For 10 crystals of space group I4_1/a I calculated the volume per atom and lattice parameter c with LDA, using Quantum ESPRESSO. The results are in the table.

```
crystal   volume per atom (Å³)  c (Å)
BaAu2Se4                 26.35  12.53
SrAu2Se4                 24.21  12.50
Au2PbSe4                 23.40  12.70
SrAu2S4                  21.30  11.91
BaMoO4                   15.79  12.40
SrAu2O4                  13.39  10.09
CaWO4                    12.20  11.01
ZrHfO4                   10.69  10.19
HfGeO4                   10.01  10.36
HfSiO4                    9.42  10.30
```

There was a general tendency for a larger lattice parameter c to go with a larger volume per atom. One exception was HfGeO4: its lattice parameter c was larger than that of SrAu2O4 (10.36 Å against 10.09 Å), yet its volume per atom was smaller (10.01 Å³ against 13.39 Å³). With only one element replaced by the next one down its group, the volume per atom went up each time (SrAu2O4 13.39 Å³, SrAu2S4 21.30 Å³, SrAu2Se4 24.21 Å³). With almost equal lattice parameter c, 12.50 Å for SrAu2Se4 and 12.40 Å for BaMoO4, the two still differed clearly in volume per atom, 24.21 Å³ against 15.79 Å³. With LDA, volumes tend to come out a little smaller than measured, which makes the densities slightly high.